The table lists the elastic constant C33, elastic constant C11 and band gap of 10 crystals of space group P6_3/mmc, calculated with PBEsol in Quantum ESPRESSO.

| crystal | C33 (GPa) | C11 (GPa) | band gap (eV) |
|---|---|---|---|
| MgBr2 | 111 | 32.2 | 2.2 |
| SrHCl | 49 | 83.5 | 3.4 |
| NiRu2 | 530 | 509.3 | 0.0 |
| LiNbBr3 | 55 | 33.9 | 0.0 |
| ScOs2 | 321 | 354.9 | 0.0 |
| MgF2 | 327 | 94.4 | 5.6 |
| MgI2 | 81 | 23.5 | 1.2 |
| LaAl3C3 | 320 | 293.3 | 0.0 |
| Li3N | 180 | 132.3 | 1.2 |
| MgCl2 | 143 | 41.0 | 3.5 |

Highest value of elastic constant C11: NiRu2, 509.3 GPa. Lowest value: MgI2, 23.5 GPa. The elastic constant C11 and the elastic constant C33 tend to rise together. An exception: SrHCl, with a higher elastic constant C11 than MgBr2 (83.5 GPa against 32.2 GPa), has an elastic constant C33 of 49 GPa, which is lower than the 111 GPa of MgBr2. For the 4 crystals that contain magnesium, the elastic constant C11 averages 47.8 GPa, compared with 234.5 GPa for all others.